Calculated formation energy, density and mean nearest-neighbour distance are given here for 8 crystals of four elements. The method is PBEsol, and the program is the unnamed code.

```
crystal      structure  formation energy (eV/atom)  density (g/cm³)  mean nearest-neighbour distance (Å)
SrSc2HfO6       Pmc2_1                      -3.428             6.27                               2.0934
Ca2TiMoO6       P4/mmm                      -2.808             4.56                               2.0702
ZrRuPb2O6        Fm-3m                      -1.768             8.94                               2.1473
MnFeC2O6           R-3                      -1.331             3.96                               1.4605
ZrHfCo4Si4        Cmmm                      -0.862             7.86                               2.3457
Hf2Ti5NbSi8       Pmm2                      -0.562             6.22                               2.5903
PdPtSnBi          P3m1                      -0.420            12.38                               2.7434
Y3Mg3AgAu2        Amm2                      -0.342             7.07                               2.8566
```

At 2.8566 Å, Y3Mg3AgAu2 has the largest mean nearest-neighbour distance in the table. At the other end stands MnFeC2O6, with 1.4605 Å. In most pairs of crystals, the one with the higher formation energy also has the larger mean nearest-neighbour distance. One exception is MnFeC2O6. Its formation energy of -1.331 eV/atom exceeds the -3.428 eV/atom of SrSc2HfO6. Its mean nearest-neighbour distance, 1.4605 Å, is nevertheless smaller than the 2.0934 Å of SrSc2HfO6.